Here, 17 crystals of space group P4/mmm are listed with their density, mean nearest-neighbour distance and formation energy. Each value was computed with TPSS in VASP 6.6.1.

| crystal | density (g/cm³) | mean nearest-neighbour distance (Å) | formation energy (eV/atom) |
|---|---|---|---|
| HfTa | 15.026 | 2.92 | 0.201 |
| Sr2TiPbO6 | 6.282 | 2.16 | -2.398 |
| Cs2SrV4O12 | 3.416 | 1.92 | -2.462 |
| Nb2SiN | 6.737 | 2.40 | -0.150 |
| HfTaC2 | 13.540 | 2.27 | -0.938 |
| Sr2ZrTiO6 | 5.135 | 2.16 | -3.265 |
| BaSrCl4 | 3.244 | 3.09 | -2.595 |
| HfAlC2 | 8.287 | 2.24 | -0.207 |
| Ba2ScTaO6 | 7.006 | 2.18 | -3.217 |
| ZrTa | 11.204 | 2.90 | 0.217 |
| TiTa | 10.826 | 2.78 | 0.132 |
| CoRuSi2 | 7.807 | 2.44 | -0.579 |
| ZrTaC2 | 10.239 | 2.29 | -0.881 |
| TaNb | 12.366 | 2.76 | 0.175 |
| Ru3MoSi2 | 9.591 | 2.53 | -0.513 |
| LiBi | 7.688 | 3.15 | -0.410 |
| Sr3Hf2SnO9 | 7.004 | 2.22 | -3.049 |

In most cases, a higher density goes with a higher formation energy. The trend does not hold for HfTaC2 and Nb2SiN. HfTaC2 has a density of 13.540 g/cm³, while Nb2SiN has 6.737 g/cm³. However, HfTaC2 has a formation energy of -0.938 eV/atom, which is lower than the -0.150 eV/atom of Nb2SiN. I split the table into two groups. The 5 crystals that contain oxygen have a mean formation energy of -2.878 eV/atom. For the rest, the mean is -0.462 eV/atom.

We should keep one limit in mind. These calculations cannot tell whether each crystal can actually be made. Some are only known on paper.